Take 10 films that contain copper. Their work function and density of states near the Fermi level, as listed below, were obtained from r2SCAN calculations in GPAW.

```
crystal          crystal structure    film  work function (eV)  DOS within 0.2 eV of the Fermi level (states/eV per atom)
Ti2Cu(001)                  I4/mmm  10.6 Å                 4.0                                                        1.7
Al4CuRu(11-20)                R-3m   8.1 Å                 4.5                                                        0.4
CuAuSnBi(11-20)               P3m1   6.5 Å                 4.5                                                        0.5
Al3CuAg(11-20)                P3m1   6.3 Å                 4.6                                                        0.3
NiCu6(100)                    C2/m   8.3 Å                 4.6                                                        0.4
TiCu2(001)                    Cmcm   8.7 Å                 4.6                                                        0.6
TiAlCu2(110)               Heusler   8.4 Å                 4.6                                                        0.6
ZrCuSiP(100)                P4/nmm   7.1 Å                 4.7                                                        0.4
Cu2As(100)                  P4/nmm   9.4 Å                 4.9                                                        0.3
CuO(101)                  P4_2/mmc   7.6 Å                 5.4                                                        0.7
```

Look at the 3 crystals that contain titanium. On average their density of states near the Fermi level is 1.0 states/eV per atom. For the rest it is 0.4 states/eV per atom. Now compare the work function with the density of states near the Fermi level. In this table there is no clear relation between them.